For 7 films with (111) faces, the mean nearest-neighbour distance and surface energy have been calculated with PET-MAD-S 1.6, using UPET 0.3.1. The results are collected in the table below.

| crystal | crystal structure | film | mean nearest-neighbour distance (Å) | surface energy (J/m²) |
|---|---|---|---|---|
| PbF2(111) | fluorite | 6.9 Å | 2.4000 | 0.3 |
| In(111) | bcc | 6.4 Å | 3.0926 | 0.3 |
| CdF2(111) | fluorite | 15.9 Å | 2.3262 | 0.5 |
| In2Au(111) | antifluorite | 15.5 Å | 2.8336 | 0.6 |
| Pd3Sn(111) | Cu3Au type | 4.7 Å | 2.7675 | 1.3 |
| InPt3(111) | Cu3Au type | 6.9 Å | 2.7858 | 1.4 |
| Ru(111) | fcc | 13.2 Å | 2.6045 | 2.3 |

The data do not show any evident connection between the surface energy and the mean nearest-neighbour distance.